# Crystals of space group P-3m1 that contain cadmium with their calculated density and transverse speed of sound

Listed are 14 crystals of space group P-3m1 that contain cadmium and their density and transverse speed of sound. The calculations used PET-MAD-S 1.6 and were carried out in UPET.

| crystal | density (g/cm³) | transverse speed of sound (km/s) |
|---|---|---|
| CaCd2P2 | 4.838 | 2.68 |
| Al2CdCu | 5.127 | 2.38 |
| BaCd2P2 | 5.469 | 2.39 |
| CaCd2Sb2 | 5.839 | 1.91 |
| BaCd2As2 | 6.142 | 2.12 |
| BaCd2Sb2 | 6.151 | 1.78 |
| YCd2Ge2 | 6.563 | 2.15 |
| LaY2Cd3 | 6.609 | 1.85 |
| La2YCd3 | 6.788 | 1.59 |
| Cd6Te5Se | 7.051 | 1.91 |
| Mg2CdAg3 | 7.373 | 1.89 |
| CdPb2Se3 | 7.773 | 1.62 |
| La3CdHg2 | 8.635 | 1.07 |
| CdAg2Au | 12.009 | 1.39 |

Crystals with a higher density tend to have a lower transverse speed of sound. Compare Cd6Te5Se with BaCd2Sb2. With 7.051 g/cm³ against 6.151 g/cm³, Cd6Te5Se has the higher density. Its transverse speed of sound, however, is higher, at 1.91 km/s against 1.78 km/s.

At one end of the density column stands CdAg2Au with 12.009 g/cm³. At the other end stands CaCd2P2 with 4.838 g/cm³. Replacing one element by the next one down its group raises the density each time: BaCd2P2 5.469 g/cm³, BaCd2As2 6.142 g/cm³, BaCd2Sb2 6.151 g/cm³.